The formation energy, volume per atom and density shown below were computed for 10 crystals that contain tin using PBE in VASP 6.6.1. Note that the mean atomic mass is determined by the composition, not by the calculations. Volumes from PBE tend to be a little larger than measured ones, so the densities come out slightly low.

| crystal | formation energy (eV/atom) | mean atomic mass (u) | volume per atom (Å³) | density (g/cm³) |
|---|---|---|---|---|
| ZnSnO3 (R-3) | -1.505 | 46 | 11.9 | 6.5 |
| SrCaTiSnO6 (Pmmm) | -2.620 | 39 | 12.8 | 5.1 |
| MgSn3O4 (P4/mmm) | -1.300 | 56 | 17.7 | 5.2 |
| In3CuAu2PdSn (Pmm2) | -0.213 | 128 | 20.4 | 10.4 |
| TaSnS2 (P6_3/mmc) | -0.849 | 91 | 21.4 | 7.1 |
| Si3Ge5Sn2 (P3m1) | 0.093 | 68 | 25.0 | 4.6 |
| GeSnSb4Se8 (P2/m) | -0.064 | 94 | 25.9 | 6.0 |
| CdSnP2 (I-42d) | -0.113 | 73 | 26.2 | 4.6 |
| Sn3Se2 (P2_1/m) | -0.195 | 103 | 29.6 | 5.8 |
| Si3Sn5 (P3m1) | 0.199 | 85 | 30.0 | 4.7 |

A higher formation energy generally goes along with a larger volume per atom in this set. Not every pair follows this pattern. Although Si3Ge5Sn2 has a higher formation energy than Sn3Se2, 0.093 eV/atom versus -0.195 eV/atom, its volume per atom of 25.0 Å³ is smaller than that of Sn3Se2, which is 29.6 Å³. The largest volume per atom in the table belongs to Si3Sn5 (30.0 Å³), and the smallest to ZnSnO3 (11.9 Å³).